Consider 15 crystals that contain copper. For each of them, formation energy, density and mean nearest-neighbour distance were calculated with SevenNet-l3i5, using SevenNet 0.13.0, and the results are collected in the table.

\begin{tabular}{lrrrr}
\hline
crystal & structure & formation energy (eV/atom) & density (g/cm³) & mean nearest-neighbour distance (Å) \\
\hline
GaCuO2 & P6\_3/mmc & -1.330 & 6.0 & 1.9054 \\
NaCuO2 & Cmc2\_1 & -0.950 & 4.0 & 1.9758 \\
Tl2Cd2CuO6 & I4/mmm & -0.609 & 8.5 & 2.0870 \\
Cu2HgSiS4 & Pmn2\_1 & -0.396 & 5.1 & 2.2530 \\
FeCuP & P-62m & -0.103 & 7.0 & 2.3243 \\
Cu2HgGeS4 & I-42m & -0.294 & 5.4 & 2.3298 \\
Cu2GeSe3 & Imm2 & -0.250 & 5.4 & 2.4158 \\
Co2CuGe2 & Pmma & -0.222 & 8.4 & 2.4175 \\
Ni2CuGe2 & Pmma & -0.242 & 8.2 & 2.4383 \\
Zr3Cu3PdSi2 & P-62m & -0.616 & 7.2 & 2.5258 \\
Cu4Pt & Immm & -0.085 & 11.8 & 2.5401 \\
Al4CuIr & P4/mmm & -0.477 & 5.9 & 2.5427 \\
Cu5AgSb2 & Amm2 & 0.074 & 8.6 & 2.5877 \\
NiCu2Sb & Heusler & 0.131 & 8.9 & 2.6464 \\
Hf2Cu & I4/mmm & -0.171 & 12.4 & 2.8396 \\
\hline
\end{tabular}

At the top of the range stands Hf2Cu, with a mean nearest-neighbour distance of 2.8396 Å. At the bottom stands GaCuO2, with 1.9054 Å. If the rows are compared pairwise, the one with the larger mean nearest-neighbour distance usually also has the higher formation energy. Al4CuIr runs against this trend. Its mean nearest-neighbour distance is larger than that of FeCuP (2.5427 Å against 2.3243 Å), yet its formation energy is lower (-0.477 eV/atom against -0.103 eV/atom). Whether every one of these crystals can actually be made is not shown by such calculations. Some exist only on paper.